I ran 16 point defects in crystals that contain phosphorus through VASP at the PBEsol level. The table gives their outward shift of the neighbours, maximum gap near the Fermi level and maximum shift of a host atom.

```
crystal     crystal structure                                                                   defect  mean outward shift of neighbours (Å)  max. gap near the Fermi level (eV)  max. shift of a host atom (Å)
AlGa2P3                  P3m1                         P-on-Al antisite (site 2 of 2), cell of 36 atoms                                 0.020                                0.27                            0.0
Al3InAs3P                Amm2                                      As-on-In antisite, cell of 32 atoms                                -0.007                                0.29                            0.0
AlInSbP                  Pmm2                                       P-on-Al antisite, cell of 32 atoms                                -0.008                                0.29                            0.2
AlIn6As5P2                 Cm                               As vacancy (site 4 of 5), cell of 27 atoms                                -0.311                                0.31                            0.7
In4Sb3P                  Pmm2                               Sb vacancy (site 2 of 2), cell of 31 atoms                                -0.145                                0.31                            0.8
Ga3SbAsP                 Imm2                                       P-on-Sb antisite, cell of 30 atoms                                -0.200                                0.34                            0.2
AlIn5As2P4               P3m1                        P-on-As antisite (next to 4 In), cell of 36 atoms                                -0.065                                0.55                            0.1
Al2AsP                     Cm  As vacancy, −3.6% biaxial strain in the (11-20) plane, cell of 35 atoms                                -0.357                                0.60                            0.5
GaIn3P4                    Cm                                      In-on-Ga antisite, cell of 32 atoms                                 0.125                                0.73                            0.1
AlGa2As2P                  Pm                               Ga vacancy (site 2 of 4), cell of 23 atoms                                -0.180                                0.75                            0.2
BP                zinc blende                                        P-on-B antisite, cell of 54 atoms                                 0.215                                0.78                            0.2
AlInP2                    R3m                                             Al vacancy, cell of 27 atoms                                -0.662                                0.84                            2.2
GaAlP2                    R3m                      P vacancy (next to 3 Al and 1 Ga), cell of 27 atoms                                -0.224                                1.07                            0.2
Ga3AsP2                 P-4m2                               Ga vacancy (site 3 of 4), cell of 23 atoms                                -0.124                                1.08                            0.1
Mg3AsP                   Pmm2                                       As-on-P antisite, cell of 30 atoms                                 0.041                                1.17                            0.1
AlGa3P4                  P3m1                        Al-on-Ga antisite (site 3 of 3), cell of 32 atoms                                 0.004                                1.39                            0.0
```

The largest outward shift of the neighbours in the table belongs to the P-on-B antisite in BP (0.215 Å). The smallest belongs to the Al vacancy in AlInP2 (-0.662 Å). There is a rough inverse trend. A larger outward shift of the neighbours mostly comes with a smaller maximum shift of a host atom. The trend breaks for the P-on-B antisite in BP and the As-on-In antisite in Al3InAs3P. Their outward shifts of the neighbours are 0.215 Å and -0.007 Å, their maximum shifts of a host atom 0.2 Å and 0.0 Å. So the P-on-B antisite in BP has the larger outward shift of the neighbours but a larger maximum shift of a host atom.